Band gap, density and volume per atom across a set of crystals of space group Pm that contain arsenic

The table below gives the band gap, density and volume per atom of 9 crystals of space group Pm that contain arsenic, calculated with PBEsol in Quantum ESPRESSO.

\begin{tabular}{lrrr}
\hline
crystal & band gap (eV) & density (g/cm³) & volume per atom (Å³) \\
\hline
Ga2In2Sb3As & 0.00 & 5.62 & 29.92 \\
AlIn5SbAs5 & 0.00 & 5.37 & 28.29 \\
In4As3P & 0.00 & 5.40 & 27.46 \\
FeOsSb3As & 0.00 & 9.88 & 19.22 \\
AlGaIn2As4 & 0.19 & 5.13 & 25.33 \\
AlGa2InAs3P & 0.67 & 4.78 & 23.31 \\
Ga4As3P & 0.68 & 5.04 & 22.00 \\
GaAl3As4 & 1.10 & 4.09 & 22.84 \\
Al4As3P & 1.54 & 3.39 & 22.24 \\
\hline
\end{tabular}

Going down a group changes one element at a time in Al4As3P 1.54 eV, Ga4As3P 0.68 eV, In4As3P 0.00 eV, and the band gap decreases at every step. In most cases, going to a crystal with a higher density brings a smaller band gap. The tendency does not hold everywhere. Take Ga4As3P and AlGa2InAs3P: Ga4As3P has the higher density, 5.04 g/cm³ against 4.78 g/cm³, but its band gap of 0.68 eV is larger than the 0.67 eV of AlGa2InAs3P. If we split the table, the 3 crystals that contain antimony average 0.00 eV in band gap, and the rest average 0.70 eV.

Band gaps calculated with PBEsol are usually smaller than measured ones.